### Density of states near the Fermi level and surface energy across a set of films with (11-20) faces

Here are the density of states near the Fermi level and surface energy I got for 10 films with (11-20) faces. All values were calculated in VASP 6.6.1 with PBEsol.

| crystal | crystal structure | film | DOS within 0.2 eV of the Fermi level (states/eV per atom) | surface energy (J/m²) |
|---|---|---|---|---|
| LiNiSO(11-20) | P3m1 | 7.5 Å | 0.6 | 1.131 |
| PdIr(11-20) | R-3m | 6.8 Å | 1.8 | 2.588 |
| LiCdSn(11-20) | P6_3/mmc | 9.6 Å | 0.3 | 0.504 |
| ZrHfCO(11-20) | R3m | 4.9 Å | 0.6 | 2.857 |
| CuIr(11-20) | R-3m | 6.7 Å | 1.4 | 2.657 |
| VAl(11-20) | WC type | 4.1 Å | 1.0 | 1.951 |
| Co2NiSiGe(11-20) | P3m1 | 7.6 Å | 1.0 | 2.003 |
| Si2GeC(11-20) | P3m1 | 10.3 Å | 0.2 | 0.276 |
| Al2PN(11-20) | R-3m | 9.4 Å | 0.1 | 0.413 |
| AlAgAu(11-20) | R3m | 4.4 Å | 0.5 | 1.206 |

ZrHfCO(11-20) had the highest surface energy in the table (2.857 J/m²), and Si2GeC(11-20) had the lowest surface energy (0.276 J/m²). There was a general tendency for a higher surface energy to go with a higher density of states near the Fermi level. ZrHfCO(11-20) and PdIr(11-20) did not fit this. The surface energy of ZrHfCO(11-20) was higher (2.857 J/m² against 2.588 J/m²), but its density of states near the Fermi level was lower, 0.6 states/eV per atom against 1.8 states/eV per atom.